We report the Debye temperature, minimum optical phonon frequency, Young's modulus and Poisson's ratio of 13 crystals of space group P2/m, calculated at the MACE-MPA-0 level with MACE 0.3.16.

```
crystal    elastic Debye temperature (K)  min. optical phonon at Γ (cm⁻¹)  Young's modulus (GPa)  Poisson's ratio
Cd4SiSnO8                            370                          −191.64                 122.88            0.353
InCu2BiO4                            269                            22.71                  74.94            0.369
LiGa2Cd                              125                            39.26                  15.84            0.428
ZrTiCr2N4                            598                            44.24                 246.66            0.315
NiPtMo2                              319                            47.72                 187.70            0.364
HfCd4SnO8                            334                            61.17                 117.52            0.351
FeNiPdPt                             356                            69.42                 216.15            0.318
Al5Cu                                342                            69.63                  62.72            0.377
CoCu5                                368                            91.21                 147.26            0.323
Al2CuRh                              408                            98.12                 151.01            0.326
LuSc2InN4                            613                           112.31                 328.29            0.203
Mg4SiSnO8                            694                           118.69                 221.52            0.243
TaNb2Re                              315                           125.81                 213.71            0.360
```

In this set, the Young's modulus spans 15.84 GPa (LiGa2Cd) to 328.29 GPa (LuSc2InN4). Crystals with a higher Poisson's ratio tend to have a lower Young's modulus.

An exception appears for NiPtMo2 and HfCd4SnO8, where NiPtMo2 has the higher Poisson's ratio (0.364 against 0.351) but a higher Young's modulus (187.70 GPa against 117.52 GPa). Another counterexample comes from TaNb2Re and CoCu5. Although TaNb2Re shows the higher Poisson's ratio of the two, at 0.360 against 0.323, its Young's modulus is higher, with 213.71 GPa for TaNb2Re and 147.26 GPa for CoCu5. On average, the Young's modulus is 85.41 GPa for the 3 crystals that contain cadmium and 185.00 GPa for the others. In the phonon table, negative frequencies denote imaginary modes, which indicate that the structure is not stable in this form.